Using the unnamed code at the r2SCAN level, we obtain the product of resistivity and mean free path and elastic constant C13 for 8 crystals of space group P6/mmm. The table below summarizes them.

| crystal | resistivity × mean free path (×10⁻¹⁶ Ω m²) | C13 (GPa) |
|---|---|---|
| LaCu2 | 11.4 | 52 |
| CaCu5 | 9.5 | 77 |
| CaPd5 | 9.4 | 92 |
| LiCu2 | 8.3 | 27 |
| MgCu2 | 7.3 | 52 |
| VB2 | 7.2 | 125 |
| NbB2 | 6.0 | 194 |
| TaB2 | 5.7 | 213 |

- Among these crystals, TaB2 has the highest elastic constant C13, 213 GPa, and LiCu2 the lowest, 27 GPa.
- A larger product of resistivity and mean free path tends to go with a lower elastic constant C13 in this table.
- CaCu5 and LiCu2 depart from the trend. With a product of resistivity and mean free path of 9.5 ×10⁻¹⁶ Ω m², CaCu5 exceeds LiCu2 (8.3 ×10⁻¹⁶ Ω m²), yet the elastic constant C13 of CaCu5, 77 GPa, is higher than that of LiCu2, 27 GPa.
- The tendency fails again for CaPd5 and MgCu2. CaPd5 has the larger product of resistivity and mean free path, 9.4 ×10⁻¹⁶ Ω m² against 7.3 ×10⁻¹⁶ Ω m², while its elastic constant C13 of 92 GPa remains higher than the 52 GPa we find for MgCu2.
- The 3 crystals that contain boron have a mean elastic constant C13 of 177 GPa, the others one of 60 GPa.